Table: ionisation energy and electron affinity of films with (110) faces

Below are the ionisation energy and electron affinity of 9 films with (110) faces. None of these values is measured: each was calculated with PBEsol, using VASP 6.6.1. The geometries come from an earlier relaxation with PBE.

\begin{tabular}{lrrrr}
\hline
crystal & crystal structure & film & ionisation energy (eV) & electron affinity (eV) \\
\hline
SiO2(110) & I-4 & 6.3 Å & 8.160 & 4.736 \\
SnSiO4(110) & I4\_1/amd & 9.3 Å & 7.909 & 6.217 \\
AlAgSe2(110) & I-42d & 10.7 Å & 5.813 & 4.233 \\
AlN(110) & zinc blende & 6.2 Å & 5.796 & 3.391 \\
LiInTe2(110) & I-42d & 13.8 Å & 5.625 & 4.064 \\
InAs(110) & zinc blende & 8.8 Å & 4.927 & 4.168 \\
Rb2KScH6(110) & Fm-3m & 13.0 Å & 4.622 & 2.049 \\
SiGe(110) & zinc blende & 11.9 Å, H-capped & 4.467 & 3.550 \\
C(110) & diamond & 5.1 Å, H-capped & 3.494 & 1.112 \\
\hline
\end{tabular}

On the whole, the electron affinity is larger where the ionisation energy is higher. The trend does not hold everywhere. Compare AlN(110) and InAs(110), with an ionisation energy of 5.796 eV and 4.927 eV respectively. Although AlN(110) has the higher ionisation energy, its electron affinity of 3.391 eV is smaller than the 4.168 eV found for InAs(110).